Band gap and effective electron mass of crystals that contain caesium

The rows hold 10 crystals that contain caesium. Their band gap and effective electron mass are calculated values, obtained with r2SCAN+rVV10 in the unnamed plane-wave code. The mean atomic masses need no calculation. The formulas fix them.

| crystal | band gap (eV) | electron mass (mₑ) | mean atomic mass (u) |
|---|---|---|---|
| Cs2GePbI6 (Fm-3m) | 1.0 | 0.133 | 130.7 |
| Cs2Pb2O3 (R-3m) | 1.5 | 0.322 | 104.0 |
| Cs2MgPbBr6 (Pmm2) | 2.3 | 0.229 | 97.7 |
| Cs2Sn2O3 (R-3m) | 1.1 | 0.298 | 78.7 |
| CsF (rock salt) | 6.1 | 0.589 | 76.0 |
| Cs2SnCl6 (Fm-3m) | 3.1 | 0.538 | 66.4 |
| Cs2Ge2O3 (R-3m) | 1.4 | 0.351 | 65.6 |
| CsY2CuS4 (Cmcm) | 1.2 | 0.638 | 62.8 |
| CsLiCdF4 (P4/mmm) | 3.7 | 0.574 | 46.9 |
| CsRbK2Nb4O12 (I4/mmm) | 1.9 | 0.416 | 43.0 |

The largest effective electron mass belongs to CsY2CuS4 (0.638 mₑ), and the smallest effective electron mass to Cs2GePbI6 (0.133 mₑ). Crystals with a higher mean atomic mass tend to have a smaller effective electron mass. Exceptions exist. Take CsF: its mean atomic mass, 76.0 u, is higher than that of CsRbK2Nb4O12, 43.0 u. Yet its effective electron mass, 0.589 mₑ, is larger than that of CsRbK2Nb4O12, 0.416 mₑ.